Calculated minimum direct gaps of crystals that contain bismuth

For 10 crystals that contain bismuth I computed minimum direct gaps at the revPBE level in Quantum ESPRESSO. The table gives the values. For the structures, I used those obtained earlier by relaxation with PBEsol. The column with the mean atomic mass comes from the formulas, not from the calculations.

```
crystal             mean atomic mass (u)  minimum direct gap (eV)
TlBiTeSe (R3m)                     155.0                      0.3
TlBiTe2 (R-3m)                     167.1                      0.3
SrMg2Bi2 (P-3m1)                   110.8                      0.6
Bi2SeO2 (I4/mmm)                   105.8                      1.6
YBiSbBrO4 (I4/mmm)                  70.4                      1.7
Li2NbBiO6 (R-3)                     41.2                      1.8
AgBiO2 (C2/m)                       87.2                      2.0
Al4GaBi3O12 (R3)                    49.8                      2.8
LaAl2BiO6 (I-42m)                   49.8                      2.8
LaAl2BiO6 (R32)                     49.8                      2.9
```

On the whole, a larger minimum direct gap goes with a lower mean atomic mass in this table. This does not hold for Al4GaBi3O12 and Li2NbBiO6. Although Al4GaBi3O12 has the larger minimum direct gap (2.8 eV against 1.8 eV), its mean atomic mass of 49.8 u is higher than that of Li2NbBiO6, 41.2 u.